### Band gap and volume per atom of crystals of space group Amm2 that contain oxygen

Each row is one of 10 crystals of space group Amm2 that contain oxygen. The band gap and volume per atom come from calculations with rev-vdW-DF2. The program was CP2K.

```
crystal,band gap (eV),volume per atom (Å³)
KLaRu2O6,0.000,12.38
SrTiO3,1.909,12.16
CeZr3O8,1.938,11.83
CaTiO3,2.163,11.74
BaTiO3,2.179,13.30
RbNbO3,2.255,14.00
Sr3ZrHfTiO9,2.517,13.52
VIn2PO8,2.528,13.12
Zr3SnO8,2.746,11.59
Zr3HfO8,4.087,11.22
```

The volume per atom says little about the band gap here. The two do not follow each other in any clear way. Of all the crystals here, Zr3HfO8 has the largest band gap: 4.087 eV. At the other end sits KLaRu2O6, with 0.000 eV. Going down a group gives no steady trend here: CaTiO3 2.163 eV, SrTiO3 1.909 eV, BaTiO3 2.179 eV. The band gap does not rise or fall all the way.